## Maximum shift of a host atom and gap between filled and empty levels of point defects in crystals that contain oxygen

We calculated maximum shift of a host atom and gap between filled and empty levels for 9 point defects in crystals that contain oxygen with PBEsol, running VASP. The values follow.

```
crystal,crystal structure,defect,max. shift of a host atom (Å),gap between filled and empty levels (eV)
AlGaO3,R32,"H interstitial, cell of 41 atoms",0.2,0.000
Zn2AlGa3O8,R-3m,"Ga-on-Zn antisite, cell of 28 atoms",0.1,0.000
MgZn2Cd3O6,P3m1,"Cd-on-Zn antisite (site 1 of 2), cell of 36 atoms",0.2,0.000
Cs2O,R-3m,"Cs interstitial, cell of 37 atoms",1.5,0.000
ZrHfO4,P2_1/m,"Zr vacancy, cell of 23 atoms",0.5,0.000
BaNaZrNbO6,F-43m,"Na interstitial, cell of 31 atoms",1.1,0.000
ZnSb2O6,P4_2/mnm,"O vacancy (site 2 of 2), cell of 35 atoms",0.1,0.169
SnO2,P4_2/mnm,"O vacancy, +2% biaxial strain in the (001) plane, cell of 23 atoms",0.1,1.025
ZrHf2TiO8,I-42m,"Zr-on-Hf antisite, cell of 24 atoms",0.0,3.361
```

The maximum shift of a host atom is largest for the Cs interstitial in Cs2O and smallest for the Zr-on-Hf antisite in ZrHf2TiO8. Where the maximum shift of a host atom is larger, the gap between filled and empty levels is mostly smaller.